### Density of states near the Fermi level and Fermi velocity for a set of crystals of the WC type

Listed are 7 crystals of the WC type and their density of states near the Fermi level and Fermi velocity. The calculations used LDA and were carried out in VASP 6.6.1. The structures come from an earlier relaxation with PBE. The mean atomic mass comes from the formula alone, not from the calculations.

```
crystal  DOS within 0.2 eV of the Fermi level (states/eV per atom)  mean atomic mass (u)  mean Fermi velocity (×10⁵ m/s)
WN                                                             0.5                    99                           7.131
MoP                                                            0.4                    63                           5.989
IrRu                                                           0.9                   147                           5.396
TaP                                                            0.2                   106                           3.579
CoRh                                                           1.4                    81                           3.072
TiAl                                                           1.3                    37                           2.842
CuRh                                                           1.5                    83                           2.620
```

Where the Fermi velocity is higher, the density of states near the Fermi level is mostly lower. Compare WN with TaP. With 7.131 ×10⁵ m/s against 3.579 ×10⁵ m/s, WN has the higher Fermi velocity. Its density of states near the Fermi level, however, is higher, at 0.5 states/eV per atom against 0.2 states/eV per atom. The Fermi velocity is highest for WN, at 7.131 ×10⁵ m/s, and lowest for CuRh, at 2.620 ×10⁵ m/s.